GPAW 26.7.0 calculations with PBE give the degree of spin polarisation near the Fermi level, maximum atomic spin moment and volume per atom listed here for 11 crystals that contain cobalt.

```
crystal	structure	degree of spin polarisation (%)	max. spin moment of an atom (μB)	volume per atom (Å³)
Co2Cu3AgSn2	Amm2	33.5	0.9	14.690
Ti2CoCu	P4mm	29.5	0.9	13.936
Co2PdIrGe2	P-6m2	38.1	1.2	13.692
Co2Ag	CdI2 type	52.7	1.8	13.358
NbCoNiRu	Pmmm	8.8	0.8	13.119
Co3PtSi4	P4mm	49.0	0.7	12.348
CoNi2Pd	P4/mmm	68.2	1.9	12.122
Co2NiRh	P3m1	49.3	1.8	12.000
CoCu2	CdI2 type	55.3	1.6	11.655
Mn2FeCo	Heusler	81.0	2.4	11.436
Mn2Co3Ni3	P4mm	12.0	2.8	11.156
```

The maximum atomic spin moment and the volume per atom tend to move in opposite directions: a larger maximum atomic spin moment mostly comes with a smaller volume per atom. The trend fails for Co2PdIrGe2 against Co3PtSi4. Maximum atomic spin moment: 1.2 μB and 0.7 μB. Volume per atom: 13.692 Å³ and 12.348 Å³. So Co2PdIrGe2 has the larger maximum atomic spin moment, yet its volume per atom is larger. CoNi2Pd and CoCu2 likewise go against the tendency. The maximum atomic spin moment of CoNi2Pd is larger (1.9 μB against 1.6 μB), and still its volume per atom is larger (12.122 Å³ against 11.655 Å³). Of all crystals here, Co2Cu3AgSn2 has the largest volume per atom and Mn2Co3Ni3 the smallest. 3 crystals here contain copper. Their volume per atom averages 13.427 Å³, against 12.404 Å³ for the others.